## Table of maximum shift of a host atom, maximum gap near the Fermi level and outward shift of the neighbours for point defects in crystals that contain oxygen

In this experiment 14 point defects in crystals that contain oxygen were calculated with PBE in VASP 6.6.1, and their maximum shift of a host atom, maximum gap near the Fermi level and outward shift of the neighbours are set out below.

```
crystal	crystal structure	defect	max. shift of a host atom (Å)	max. gap near the Fermi level (eV)	mean outward shift of neighbours (Å)
Al3GaO6	R3	Al vacancy (site 3 of 3), cell of 39 atoms	0.341	4.127	0.18
Sc3InO6	R3	In vacancy, cell of 39 atoms	0.311	3.429	0.21
LuYO3	R32	O vacancy (site 1 of 2), cell of 29 atoms	0.073	2.601	0.04
Mg5CdO6	C2/m	Cd-on-Mg antisite (site 2 of 3), cell of 36 atoms	0.174	2.496	0.12
Li2CdGeO4	C222_1	O vacancy (next to 1 Ge), cell of 31 atoms	0.489	2.368	-0.12
Mg3ZnO4	Pm-3m	Zn-on-Mg antisite, cell of 32 atoms	0.031	2.015	0.03
Mg2Zr3O8	P6_3mc	O vacancy (next to 1 Mg and 3 Zr), cell of 25 atoms	0.160	1.929	-0.03
Mg3Zn5O8	Imm2	O vacancy (site 4 of 4), cell of 31 atoms	0.313	1.687	-0.12
MgZn2O3	Cm	Mg-on-Zn antisite (site 3 of 4), cell of 36 atoms	0.036	1.643	-0.02
TaAgO3	R-3c	Ag-on-Ta antisite, cell of 30 atoms	0.762	1.572	0.20
HfSnO4	Pmn2_1	O vacancy (next to 3 Hf), cell of 23 atoms	0.073	1.555	0.02
MgZn5O6	R3	O vacancy (site 4 of 4), cell of 23 atoms	0.253	1.353	-0.19
ScGa3O6	P-3m1	O vacancy (next to 1 Ga and 3 Sc), cell of 29 atoms	0.839	1.128	-0.11
AlInCdO4	R3m	In-on-Cd antisite, cell of 28 atoms	0.119	0.823	-0.07
```

No clear relation between the maximum shift of a host atom and the outward shift of the neighbours appears in this table.